## Calculated substitution energy, change in volume per atom and density of states near the Fermi level of tungsten-doped crystals

We calculated the substitution energy, change in volume per atom and density of states near the Fermi level of 8 tungsten-doped crystals using PBEsol as implemented in VASP, and the results are collected in the following table.

\begin{tabular}{lrrrrr}
\hline
crystal & crystal structure & defect & substitution energy (eV) & change in volume (\%) & DOS within 0.4 eV of the Fermi level (states/eV per atom) \\
\hline
TiAl & WC type & W-doped, cell of 36 atoms & 0.172 & -0.4 & 1.040 \\
Zr3Ti2Si3 & P6\_3/mcm & W-doped, cell of 32 atoms & 0.626 & -0.4 & 0.574 \\
VO2 & P4\_2/mnm & W-doped, cell of 24 atoms & 0.920 & 3.0 & 0.496 \\
TaVC2 & I4\_1/amd & W-doped, cell of 32 atoms & 1.279 & -0.5 & 0.510 \\
VMoB4 & Pmmm & W-doped, cell of 24 atoms & 1.882 & 1.5 & 0.465 \\
TaNbCN & R3m & W-doped, cell of 28 atoms & 1.929 & -0.3 & 0.300 \\
TiMoN2 & P-6m2 & W-doped, cell of 36 atoms & 3.080 & 0.4 & 0.473 \\
HfTi2N3 & P-3m1 & W-doped, cell of 24 atoms & 3.446 & -1.3 & 0.395 \\
\hline
\end{tabular}

The substitution energy ranges from 0.172 eV for W-doped TiAl to 3.446 eV for W-doped HfTi2N3. The density of states near the Fermi level tends to decrease as the substitution energy increases, so that crystals whose substitution energy is higher mostly show a lower density of states near the Fermi level. Not all pairs follow the trend. For W-doped TaVC2, the substitution energy is higher than for W-doped VO2 (1.279 eV against 0.920 eV), while the density of states near the Fermi level of W-doped TaVC2 (0.510 states/eV per atom) is higher than that of W-doped VO2 (0.496 states/eV per atom).

Energies of the neutral defects are given relative to the pure elements, with which the atoms are exchanged.